## Calculated formation energy and elastic constant C12 of crystals of space group Fm-3m

The table below lists the formation energy and elastic constant C12 of 7 crystals of space group Fm-3m. All values were calculated with PBE in GPAW.

| crystal | formation energy (eV/atom) | C12 (GPa) |
|---|---|---|
| K2NbSbO6 | -2.0360 | 66.2 |
| Li3Sb | -0.6413 | 26.6 |
| Sr7Ca | 0.0089 | 11.0 |
| NaCd3 | -0.0759 | 29.8 |
| Cs2CaZnBr6 | -1.6807 | 17.0 |
| Rb2ScInF6 | -3.0286 | 19.7 |
| Rb2SnBr6 | -1.3214 | 7.0 |

The formation energy spans from -3.0286 eV/atom for Rb2ScInF6 to 0.0089 eV/atom for Sr7Ca. In these data the elastic constant C12 does not follow the formation energy in any evident way.